**Computed Debye temperature, elastic constant C12 and elastic constant C44 across crystals of space group R3**

For 9 crystals of space group R3, we calculated the Debye temperature, elastic constant C12 and elastic constant C44 with PBE as implemented in the unnamed code.

| crystal | elastic Debye temperature (K) | C12 (GPa) | C44 (GPa) |
|---|---|---|---|
| Co3IrSi4 | 491.7 | 159 | 94.54 |
| ScGa3O6 | 572.2 | 157 | 68.89 |
| Y2Sc3GaN6 | 458.6 | 152 | 97.54 |
| ScAlBi2O6 | 375.9 | 133 | 48.63 |
| MgGeSn2O6 | 403.3 | 131 | 42.35 |
| LaSc2AlO6 | 529.4 | 126 | 54.87 |
| LaGaB2O6 | 408.6 | 79 | 19.46 |
| Ge3Sn3N8 | 435.2 | 75 | 53.05 |
| Al3GaSe6 | 309.5 | 55 | 25.79 |

The highest elastic constant C12 in the table belongs to Co3IrSi4, at 159 GPa, and the lowest elastic constant C12 to Al3GaSe6, at 55 GPa. In most cases, the crystals with the higher elastic constant C44 also have the higher elastic constant C12. A departure from this pattern appears for LaSc2AlO6 and ScAlBi2O6. The elastic constant C44 is higher for LaSc2AlO6 (54.87 GPa) than for ScAlBi2O6 (48.63 GPa), yet the elastic constant C12 is lower for LaSc2AlO6 (126 GPa) than for ScAlBi2O6 (133 GPa). The mean elastic constant C12 is 142 GPa among the 4 crystals that contain scandium and 100 GPa among the others.